Calculated values (PET-OMat-S, UPET 0.3.1) of the formation energy, lattice parameter c and mean nearest-neighbour distance for 13 crystals of space group Pmc2_1 that contain germanium follow.

```
crystal	formation energy (eV/atom)	c (Å)	mean nearest-neighbour distance (Å)
VMoGe4	-0.123	6.368	2.594
Ta2SiGe	-0.222	6.365	2.585
CoPdGe2	-0.332	5.556	2.403
Ni2SiGe	-0.362	5.324	2.321
CoNiSiGe	-0.372	5.322	2.309
NiPtGe2	-0.376	5.586	2.425
NiPdSiGe	-0.400	5.548	2.381
PdPtGe2	-0.462	5.795	2.512
Pd2SiGe	-0.471	5.730	2.482
PdPtSiGe	-0.521	5.681	2.479
Pt2SiGe	-0.547	5.749	2.455
Ti2SiGe	-0.668	6.658	2.531
Hf2SiGe	-0.705	6.978	2.633
```

Where the lattice parameter c is larger, the mean nearest-neighbour distance is mostly larger too. Pt2SiGe goes against this: its lattice parameter c is larger than that of Pd2SiGe (5.749 Å against 5.730 Å), yet its mean nearest-neighbour distance is smaller (2.455 Å against 2.482 Å). In the series Ni2SiGe 2.321 Å, Pd2SiGe 2.482 Å, Pt2SiGe 2.455 Å, the mean nearest-neighbour distance shows no steady trend down the group. Mean nearest-neighbour distance ranges from 2.309 Å for CoNiSiGe to 2.633 Å for Hf2SiGe.

Some of these crystals exist only on paper. Calculations of this kind cannot tell which ones can be made.